Using VASP, the maximum gap near the Fermi level and defect formation energy of 17 oxygen interstitials were calculated with PBE. The results are tabulated below.

| crystal | crystal structure | defect | max. gap near the Fermi level (eV) | defect formation energy (eV) |
|---|---|---|---|---|
| Al2Os | I4/mmm | O interstitial, −1.6% biaxial strain in the (001) plane, cell of 28 atoms | 0.4 | -0.951 |
| CdTe | zinc blende | O interstitial, cell of 33 atoms | 0.6 | -0.131 |
| Ga3As2P | P3m1 | O interstitial, −0.75% biaxial strain in the (0001) plane, cell of 25 atoms | 0.6 | -1.390 |
| AlGa2As3 | Cm | O interstitial, −1.6% biaxial strain in the (10-10) plane, cell of 25 atoms | 0.6 | -1.424 |
| NiSb2O4 | P4_2/mbc | O interstitial, cell of 29 atoms | 0.7 | -0.242 |
| BaSnO3 | cubic perovskite | O interstitial, cell of 41 atoms | 0.9 | 1.809 |
| TiVP4O14 | P1 | O interstitial, cell of 41 atoms | 1.6 | 1.999 |
| AlInO3 | R32 | O interstitial, cell of 41 atoms | 2.2 | 1.836 |
| InF3 | R-3c | O interstitial, cell of 33 atoms | 2.4 | 2.356 |
| ScNbO4 | Cmc2_1 | O interstitial, cell of 25 atoms | 2.7 | 0.406 |
| BaO2 | I4/mmm | O interstitial, cell of 25 atoms | 2.7 | 3.850 |
| NaBr | rock salt | O interstitial, cell of 33 atoms | 2.8 | 0.905 |
| Ba2LaNbO6 | C2/m | O interstitial, cell of 31 atoms | 3.0 | 0.535 |
| Si3N4 | P6_3/m | O interstitial, cell of 29 atoms | 3.7 | 1.684 |
| MgZnAl4O8 | F-43m | O interstitial, cell of 29 atoms | 3.8 | 2.568 |
| MgO | rock salt | O interstitial, cell of 55 atoms | 4.0 | 8.061 |
| SiO2 | P6_322 | O interstitial, cell of 37 atoms | 4.0 | 3.203 |

In general, the defect formation energy is higher where the maximum gap near the Fermi level is larger. Not all crystals follow this pattern. For the O interstitial in Ba2LaNbO6, the maximum gap near the Fermi level is 3.0 eV and thus larger than the 1.6 eV of the O interstitial in TiVP4O14, while the defect formation energy of the O interstitial in Ba2LaNbO6 (0.535 eV) is lower than that of the O interstitial in TiVP4O14 (1.999 eV). Another exception is found for the O interstitial in ScNbO4 and the O interstitial in BaSnO3. Although the O interstitial in ScNbO4 has the larger maximum gap near the Fermi level (2.7 eV against 0.9 eV), its defect formation energy of 0.406 eV is lower than that of the O interstitial in BaSnO3 (1.809 eV). Neutral defects are assumed throughout, with energies for atoms exchanged with the pure elements.